## A table of point defects in crystals that contain oxygen with their distance to the site's neighbours and change in volume per atom

We consider 12 point defects in crystals that contain oxygen. Their distance to the site's neighbours and change in volume per atom, given in the table, are results of MACE-MPA-0 calculations carried out in MACE 0.3.16.

| crystal | crystal structure | defect | mean distance to neighbours (Å) | change in volume (%) |
|---|---|---|---|---|
| SiO2 | I-42d | 6.25% Li | 1.8437 | -0.241 |
| GaInO3 | R3c | Ge-doped, cell of 40 atoms | 1.9674 | 0.268 |
| Mg2ZnCdO4 | R3m | Al-doped, cell of 32 atoms | 1.9892 | -0.452 |
| Na2TaNbO6 | R3 | N-doped, cell of 30 atoms | 1.9953 | 0.792 |
| Y2Si2O7 | P2_1/m | In-doped, cell of 44 atoms | 2.0373 | 2.772 |
| ZrO2 | Ccce | Hf-doped, +1.5% biaxial strain in the (110) plane, cell of 24 atoms | 2.0545 | -0.242 |
| SnO2 | P4_2/mnm | Au-doped, cell of 24 atoms | 2.1115 | 0.333 |
| AgO | P4_2/mmc | 12.5% Li | 2.1206 | -3.482 |
| Ba3ZrSn2O9 | P4/mmm | H-doped, cell of 30 atoms | 2.1382 | 1.167 |
| BaNb4O6 | P4/mmm | Sb-doped, cell of 33 atoms | 2.2115 | 2.170 |
| MnCO3 | R-3c | Cu-doped, cell of 40 atoms | 2.2143 | -1.129 |
| CeO2 | fluorite | N-doped, cell of 24 atoms | 2.3544 | 0.326 |

- For these crystals, knowing the distance to the site's neighbours tells us little about the change in volume per atom.
- The distance to the site's neighbours ranges from 1.8437 Å for SiO2 with 6.25% Li to 2.3544 Å for N-doped CeO2.
- For AgO with 12.5% Li and H-doped Ba3ZrSn2O9, the distances to the site's neighbours are nearly equal (2.1206 Å, 2.1382 Å), whereas the changes in volume per atom, -3.482 % and 1.167 %, differ markedly.